# Table of band gap, electron affinity and ionisation energy for films that contain germanium

The table lists the band gap, electron affinity and ionisation energy of 18 films that contain germanium, all calculated with HSE06@PBE in GPAW. The crystal structures had been relaxed with PBE before these calculations.

| crystal | crystal structure | film | band gap (eV) | electron affinity (eV) | ionisation energy (eV) |
|---|---|---|---|---|---|
| HfGeO4(001) | I4_1/a | 7.9 Å | 5.18 | 3.670 | 8.85 |
| GeSnO4(010) | P2_12_12 | 10.2 Å | 2.94 | 5.906 | 8.84 |
| GeO2(001) | rutile | 10.2 Å | 2.08 | 6.303 | 8.38 |
| Si2GeN4(010) | P2_1/m | 4.5 Å | 1.76 | 5.019 | 6.78 |
| MgGeN2(11-20) | P3m1 | 4.9 Å | 1.85 | 4.231 | 6.08 |
| MgGeP2(110) | I-42d | 8.2 Å | 1.76 | 4.139 | 5.90 |
| ZnGeP2(110) | I-42d | 5.8 Å | 0.91 | 4.967 | 5.88 |
| Ge4Se5S3(100) | C2 | 5.1 Å | 1.44 | 4.346 | 5.79 |
| SiGe(10-10) | R-3m | 5.7 Å, H-capped | 2.34 | 3.015 | 5.35 |
| SiGe2Sn(110) | I-42d | 4.2 Å, H-capped | 2.43 | 2.921 | 5.35 |
| Si5Ge(11-20) | P3m1 | 5.9 Å, H-capped | 2.17 | 3.072 | 5.24 |
| GeSnTeSe(11-20) | R3m | 4.2 Å | 1.53 | 3.656 | 5.18 |
| Hf2Ge3O10(001) | – | 7 Å, Hf at the surface | 3.02 | 2.120 | 5.14 |
| SiGe5(010) | Imm2 | 6.1 Å, H-capped | 1.88 | 3.216 | 5.09 |
| SiGe4(100) | C2/m | 17.4 Å, H-capped | 1.19 | 3.587 | 4.77 |
| SiGe3(11-20) | R3m | 10.0 Å, H-capped | 1.47 | 3.296 | 4.77 |
| Si2Ge3Sn(010) | Imm2 | 6.1 Å, H-capped | 1.46 | 3.162 | 4.63 |
| CaGaGeH(11-20) | P3m1 | 6.2 Å | 0.83 | 3.420 | 4.25 |

Crystals with a larger electron affinity mostly had a higher ionisation energy as well. SiGe4(100) and SiGe(10-10) went against this. With an electron affinity of 3.587 eV, SiGe4(100) exceeded SiGe(10-10), at 3.015 eV, yet the ionisation energy of SiGe4(100) was 4.77 eV and thus lower than the 5.35 eV of SiGe(10-10). For HfGeO4(001) the electron affinity was 3.670 eV and the ionisation energy 8.85 eV. For GeSnTeSe(11-20) the electron affinity was almost the same, 3.656 eV, while the ionisation energy was clearly different, 5.18 eV. No crystal in the table had an electron affinity above that of GeO2(001), which was 6.303 eV, or below that of Hf2Ge3O10(001), which was 2.120 eV.